# A table of Fermi velocity and density of states near the Fermi level for crystals that contain tantalum

We calculated the Fermi velocity and density of states near the Fermi level of 15 crystals that contain tantalum with PBEsol, using FLEUR, and collected the results in the table below. The structures come from an earlier relaxation with r2SCAN. Mean atomic masses were taken from the formulas rather than calculated.

\begin{tabular}{lrrrr}
\hline
crystal & structure & mean Fermi velocity (×10⁵ m/s) & DOS within 0.2 eV of the Fermi level (states/eV per atom) & mean atomic mass (u) \\
\hline
TaC & rock salt & 9.497 & 0.319 & 96.5 \\
HfTaC2 & P4/mmm & 7.930 & 0.272 & 95.9 \\
HfTaB2 & P4/mmm & 7.695 & 0.317 & 95.3 \\
TaMo & CsCl type & 7.570 & 0.635 & 138.4 \\
HfTaC2 & R-3m & 7.363 & 0.282 & 95.9 \\
TaNbC2 & R-3m & 7.343 & 0.345 & 74.5 \\
TaS & WC type & 6.337 & 0.617 & 106.5 \\
TaGe & rock salt & 5.921 & 0.623 & 126.8 \\
TaNbSi2 & R-3m & 4.935 & 0.644 & 82.5 \\
HfTaGe2 & P4/mmm & 4.928 & 0.512 & 126.2 \\
HfTaSi2 & P4/mmm & 4.839 & 0.533 & 103.9 \\
TaPd & P4/nmm & 4.480 & 0.551 & 143.7 \\
TaMoC2 & R3m & 3.716 & 0.629 & 75.2 \\
TiTaC & R3m & 3.557 & 0.685 & 80.3 \\
TiTaCoRu & P4mm & 2.905 & 0.807 & 97.2 \\
\hline
\end{tabular}

On the whole, the density of states near the Fermi level drops as the Fermi velocity rises, though not in every case. TaMo and HfTaGe2 run the other way. The Fermi velocity of TaMo, at 7.570 ×10⁵ m/s, is higher than the 4.928 ×10⁵ m/s of HfTaGe2, yet the density of states near the Fermi level of TaMo is higher, at 0.635 states/eV per atom against 0.512 states/eV per atom. Compare HfTaB2 and TaMo. Their Fermi velocity is nearly equal, 7.695 ×10⁵ m/s and 7.570 ×10⁵ m/s, while their density of states near the Fermi level clearly differs, 0.317 states/eV per atom and 0.635 states/eV per atom. The range of Fermi velocity runs from 2.905 ×10⁵ m/s for TiTaCoRu up to 9.497 ×10⁵ m/s for TaC.